This entry collects 6 films that contain magnesium. For each one, the electron affinity, ionisation energy and band gap were calculated with MS2, and the runs were done in VASP 6.6.1. Structures were relaxed with r2SCAN first, and the properties were then calculated on those fixed structures with a different method.

| crystal | crystal structure | film | electron affinity (eV) | ionisation energy (eV) | band gap (eV) |
|---|---|---|---|---|---|
| MgO(110) | zinc blende | 11.4 Å | 2.422 | 5.6 | 3.1 |
| MgZnTe2(11-20) | R3m | 8.8 Å | 3.259 | 5.7 | 2.4 |
| MgCdSeS(11-20) | P3m1 | 12.5 Å | 3.772 | 6.0 | 2.3 |
| MgSb2O6(100) | P4_2/mnm | 7.1 Å | 6.184 | 8.4 | 2.2 |
| MgTe(10-10) | P6_422 | 14.2 Å | 3.929 | 5.9 | 2.0 |
| MgPbSeS(11-20) | P-6m2 | 9.9 Å | 4.002 | 5.2 | 1.2 |

As a rough rule in this set, the larger the band gap, the smaller the electron affinity, with some pairs breaking the pattern. A case that breaks the pattern is MgSb2O6(100). Its band gap of 2.2 eV is larger than the 2.0 eV of MgTe(10-10), and yet its electron affinity, at 6.184 eV, is larger than the 3.929 eV of MgTe(10-10). The largest band gap in the table belongs to MgO(110), at 3.1 eV. At the other end, MgPbSeS(11-20) has the smallest band gap, at 1.2 eV.